Computed volume per atom and formation energy for crystals of three elements

The table that follows gathers 11 crystals of three elements together with their volume per atom and formation energy. The values are not measured but calculated, with r2SCAN as implemented in VASP. Note that only the mean atomic mass is not calculated here: it is determined by the formula.

```
crystal          volume per atom (Å³)  mean atomic mass (u)  formation energy (eV/atom)
Cd3Te2Se (Imm2)                 33.02                111.90                       -0.62
BiSbSe3 (R3m)                   27.16                113.53                        0.10
InAuSb (P4/nmm)                 25.11                144.52                       -0.10
AgAu2Sn2 (P3m1)                 22.34                147.85                       -0.04
In4Cu3Sn (P4mm)                 19.67                 96.08                        0.11
SrSn6N8 (Imm2)                  18.63                 60.80                        0.04
MgCu2S2 (P-4m2)                 17.15                 43.10                       -0.70
TaW2Si3 (Cm)                    14.84                105.48                       -0.23
ZrTiO4 (C2/m)                   13.00                 33.85                       -3.52
ScInN2 (P-3m1)                  12.07                 46.95                       -1.07
TaSi5C6 (P3m1)                  10.98                 32.79                       -0.22
```

By and large, mean atomic mass and volume per atom move in the same direction in this table. I note an exception in AgAu2Sn2 and Cd3Te2Se. Although AgAu2Sn2 has a higher mean atomic mass (147.85 u) than Cd3Te2Se (111.90 u), its volume per atom of 22.34 Å³ is smaller than the 33.02 Å³ found for Cd3Te2Se. Of the crystals in the table, Cd3Te2Se has the largest volume per atom, 33.02 Å³, and TaSi5C6 the smallest, 10.98 Å³.